# Computed maximum atomic spin moment, degree of spin polarisation near the Fermi level and density of states near the Fermi level across crystals of three elements

This table covers 12 crystals of three elements. Their maximum atomic spin moment, degree of spin polarisation near the Fermi level and density of states near the Fermi level come from vdW-DF-cx calculations run in SIESTA. All calculations use structures previously relaxed with PBE.

```
crystal           structure  max. spin moment of an atom (μB)  degree of spin polarisation (%)  DOS within 0.2 eV of the Fermi level (states/eV per atom)
Mn3Co2Ni              P-3m1                               3.2                             78.1                                                      0.755
Fe3Co2Ni              P-3m1                               2.8                             76.6                                                      1.245
Fe3Ni4Hg               Pmmm                               2.8                             55.4                                                      0.811
Co3NiB2                Fmm2                               0.8                             50.5                                                      1.223
SrRuO3                 Imma                               1.2                             29.5                                                      0.503
Ta3Mn3Sb2              Pmm2                               2.3                             28.2                                                      0.656
TiCrN2                 P3m1                               2.1                             18.3                                                      0.666
Cr3Fe3Sn2             P-6m2                               2.2                             16.9                                                      0.720
Mn3Co3Ge2              Amm2                               1.9                              9.0                                                      1.142
SrRuO3     cubic perovskite                               1.1                              6.5                                                      0.565
Al5CoAg2              P-3m1                               0.5                              3.9                                                      0.452
MnCoB8                 P2/m                               0.5                              3.5                                                      0.412
```

Crystals with a higher density of states near the Fermi level mostly have a higher degree of spin polarisation near the Fermi level as well. Compare Mn3Co3Ge2 with SrRuO3 (Imma): the density of states near the Fermi level is 1.142 states/eV per atom against 0.503 states/eV per atom, while the degree of spin polarisation near the Fermi level is 9.0 % against 29.5 %, so Mn3Co3Ge2 has the lower degree of spin polarisation near the Fermi level despite the higher density of states near the Fermi level.

The comparison of Co3NiB2 with Mn3Co2Ni gives one more exception. Although Co3NiB2 has the higher density of states near the Fermi level (1.223 states/eV per atom against 0.755 states/eV per atom), its degree of spin polarisation near the Fermi level is lower than that of Mn3Co2Ni (50.5 % against 78.1 %). The highest density of states near the Fermi level in the table belongs to Fe3Co2Ni, at 1.245 states/eV per atom, and the lowest to MnCoB8, at 0.412 states/eV per atom.